Calculations with LDA, run in VASP, supply the band gap and ionisation energy of the 15 films with (001) faces in the table.

```
crystal        crystal structure                     film  band gap (eV)  ionisation energy (eV)
LiF(001)               rock salt                    9.8 Å            7.1                     8.0
MgF2(001)                 rutile                    6.0 Å            6.2                     8.5
HfO2(001)                 rutile                    6.4 Å            4.2                     6.8
SiO2(001)               P4_32_12                   15.5 Å            3.7                     8.2
MgO(001)               rock salt                    8.3 Å            3.7                     5.5
MgTi2O5(001)                Cmcm                    4.9 Å            2.7                     6.2
SrS(001)                       –   9 Å, Sr at the surface            2.2                     4.7
ZrSO(001)                  P2_13                    8.5 Å            1.9                     5.0
ZnSnO3(001)                 C2/m                   11.6 Å            1.7                     8.1
AlGaInN3(001)               P2_1                    9.8 Å            1.7                     6.3
Si(001)                  diamond          9.6 Å, H-capped            1.2                     5.2
HfWO4(001)                P2_1/c                    5.1 Å            0.9                     4.8
Ti3O5(001)                  Cmcm                    4.9 Å            0.7                     5.0
Sn2Pb3S5(001)                  –  15 Å, Sn at the surface            0.5                     4.7
YN(001)                rock salt                    7.2 Å            0.2                     3.4
```

MgF2(001) has the highest ionisation energy in the table, 8.5 eV, and YN(001) the lowest, 3.4 eV. On the whole, the ionisation energy grows with the band gap: where the band gap is larger, the ionisation energy is mostly higher too. One exception involves MgO(001) and ZnSnO3(001). Although MgO(001) has the larger band gap, with 3.7 eV against 1.7 eV, its ionisation energy of 5.5 eV is lower than that of ZnSnO3(001), 8.1 eV.